Using VASP at the N12 level, we calculated the density, maximum zone-centre phonon frequency without LO shift and mean nearest-neighbour distance of 11 crystals of two elements. The values are listed below. The mean atomic mass is determined by the formula and does not depend on the calculations.

| crystal | density (g/cm³) | mean atomic mass (u) | max. phonon at Γ, no LO shift (cm⁻¹) | mean nearest-neighbour distance (Å) |
|---|---|---|---|---|
| Au3Pd (I4/mmm) | 17.4 | 174 | 170 | 2.85 |
| TaC (rock salt) | 14.9 | 96 | 593 | 2.20 |
| Ta2Mo3 (I4/mmm) | 13.3 | 130 | 272 | 2.73 |
| Nb2Mo3 (I4/mmm) | 9.7 | 95 | 263 | 2.73 |
| NbAs (I4_1md) | 8.3 | 84 | 284 | 2.58 |
| PbSe (rock salt) | 8.2 | 143 | 11 | 3.07 |
| VSe2 (rutile) | 6.0 | 70 | 326 | 2.39 |
| InAs (zinc blende) | 5.6 | 95 | 209 | 2.63 |
| BaS2 (Immm) | 3.8 | 67 | 492 | 2.44 |
| CaO (rock salt) | 3.5 | 28 | 267 | 2.38 |
| SrS2 (Immm) | 3.3 | 51 | 493 | 2.40 |

- TaC has the highest maximum zone-centre phonon frequency without LO shift in the table, at 593 cm⁻¹, whereas the lowest maximum zone-centre phonon frequency without LO shift belongs to PbSe, at 11 cm⁻¹.
- There is a general tendency for the maximum zone-centre phonon frequency without LO shift to fall as the mean nearest-neighbour distance rises: a larger mean nearest-neighbour distance mostly goes with a lower maximum zone-centre phonon frequency without LO shift.
- Compare BaS2 with CaO: BaS2 has the larger mean nearest-neighbour distance (2.44 Å against 2.38 Å) but the higher maximum zone-centre phonon frequency without LO shift (492 cm⁻¹ against 267 cm⁻¹).